Each row is one of 16 crystals that contain gallium. The estimated Vickers hardness and formation energy come from calculations with PBEsol. The program was the unnamed code.

```
crystal,structure,estimated Vickers hardness (GPa),formation energy (eV/atom)
Ga4In3As7,R3m,5,-0.234
Al3GaIn2P6,P31m,6,-0.410
AlGa3PN3,Cm,12,-0.511
Ga5In3Sb8,I-4m2,4,-0.075
Ga2BP3,Cmc2_1,11,-0.334
AlGa2In2P5,R3m,6,-0.331
GaIn3P4,Cm,5,-0.242
AlGaInSb2P,C222_1,5,-0.162
GaIn2As2P,I-4m2,5,-0.224
Al3Ga3AsP5,Cm,7,-0.471
Ga3In3SbAs5,Cm,5,-0.206
Al5GaP3N3,P3m1,9,-0.676
GaAl3As4,P3m1,6,-0.400
Al2Ga3SbP4,R3m,6,-0.367
Ga6Sb5P,Pmm2,5,-0.139
AlGa2In2As5,I-4m2,5,-0.274
```

Ga5In3Sb8 has the highest formation energy in the table, at -0.075 eV/atom. Al5GaP3N3 has the lowest formation energy, at -0.676 eV/atom. Compare the estimated Vickers hardness with the formation energy. In most cases the crystal whose estimated Vickers hardness is higher has the lower formation energy. Ga2BP3 is an exception. Its estimated Vickers hardness is higher than that of Al3GaIn2P6 (11 GPa against 6 GPa). Yet its formation energy is higher: -0.334 eV/atom against -0.410 eV/atom. Take the averages. The 9 crystals that contain aluminium come to -0.400 eV/atom in formation energy, and the rest to -0.208 eV/atom.